Computed substitution energy, change in volume per atom, gap between filled and empty levels and distance to the site's neighbours across point defects in crystals that contain carbon

The table below lists the substitution energy, change in volume per atom, gap between filled and empty levels and distance to the site's neighbours of 8 point defects in crystals that contain carbon, all calculated with r2SCAN+D3(BJ) in the unnamed code.

| crystal | crystal structure | defect | substitution energy (eV) | change in volume (%) | gap between filled and empty levels (eV) | mean distance to neighbours (Å) |
|---|---|---|---|---|---|---|
| CuCSN | R3m | Sb-doped, cell of 32 atoms | 2.0 | 3.6 | 0.00 | 2.081 |
| HfSiC2 | P3m1 | P-doped, cell of 36 atoms | -0.7 | 2.9 | 0.00 | 2.408 |
| Y2CS | R-3m | P-doped, cell of 28 atoms | -2.3 | 2.2 | 0.00 | 2.705 |
| Si2SnC3 | Cm | Al-doped, cell of 24 atoms | 1.1 | 1.1 | 0.00 | 2.020 |
| SiC | zinc blende | Li-doped, cell of 54 atoms | 5.5 | 0.9 | 0.06 | 2.077 |
| CaZnC2O6 | R-3 | B-doped, cell of 40 atoms | -0.7 | 0.3 | 0.16 | 1.359 |
| CsAgC2 | P4_2/mmc | As-doped, cell of 32 atoms | 1.6 | -0.2 | 0.32 | 1.734 |
| AgBC4N4 | P-43m | P-doped, cell of 40 atoms | 1.5 | -2.5 | 3.83 | 1.537 |

Looking at gap between filled and empty levels and change in volume per atom side by side, most crystals with a larger gap between filled and empty levels show a smaller change in volume per atom. We treat the defects as neutral and take the pure elements as the source and sink for added or removed atoms.